The table below gives the density of states near the Fermi level and Fermi velocity of 9 crystals of space group I4/mmm, which I calculated with PBE in FLEUR. The geometries come from a prior relaxation with r2SCAN. The mean atomic mass column comes from the formula alone, not from the calculations.

```
crystal  DOS within 0.2 eV of the Fermi level (states/eV per atom)  mean Fermi velocity (×10⁵ m/s)  mean atomic mass (u)
ScCu2                                                        0.399                             5.0                  57.3
Zn3Ge                                                        0.319                            13.0                  67.2
Cu2Ru                                                        0.808                             4.2                  76.1
Zn3Cd                                                        0.333                            13.5                  77.1
Zn3In                                                        0.295                            15.4                  77.7
CdCu2                                                        0.302                            11.1                  79.8
Zn3Bi                                                        0.309                            12.9                 101.3
NbPd3                                                        0.482                             4.5                 103.0
Cu2Ir                                                        0.881                             3.7                 106.4
```

At the top end of Fermi velocity is Zn3In with 15.4 ×10⁵ m/s. At the bottom end is Cu2Ir with 3.7 ×10⁵ m/s. I see a general tendency for the Fermi velocity to decrease as the density of states near the Fermi level increases. The tendency does not hold for Zn3Cd and CdCu2. Although Zn3Cd has the higher density of states near the Fermi level, 0.333 states/eV per atom compared with 0.302 states/eV per atom, its Fermi velocity of 13.5 ×10⁵ m/s is higher than the 11.1 ×10⁵ m/s of CdCu2. Among the 4 entries that contain zinc, the Fermi velocity averages 13.7 ×10⁵ m/s. The remaining crystals average 5.7 ×10⁵ m/s.